This table covers 6 crystals that contain chlorine. Listed are maximum atomic spin moments, calculated at the LDA level with Quantum ESPRESSO 7.5. Geometries come from an earlier relaxation with PBE. Mean atomic mass is taken from the formula and is not an output of the calculations.

| crystal | mean atomic mass (u) | max. spin moment of an atom (μB) |
|---|---|---|
| CsCuCl3 (P6_3/mmc) | 61 | 0.5 |
| Li6CuCl8 (Fm-3m) | 26 | 0.5 |
| Na2Ti3Cl8 (R-3m) | 36 | 1.4 |
| RbVCl3 (P6_3/mmc) | 49 | 2.1 |
| MnH4BrClO2 (Cm) | 23 | 4.1 |
| MnH4Cl2O2 (C2/m) | 18 | 4.1 |

In most pairs of crystals, the one with the larger maximum atomic spin moment has the lower mean atomic mass. RbVCl3 and Li6CuCl8 run against this tendency. RbVCl3 has the larger maximum atomic spin moment, 2.1 μB against 0.5 μB, yet its mean atomic mass is higher: 49 u against 26 u.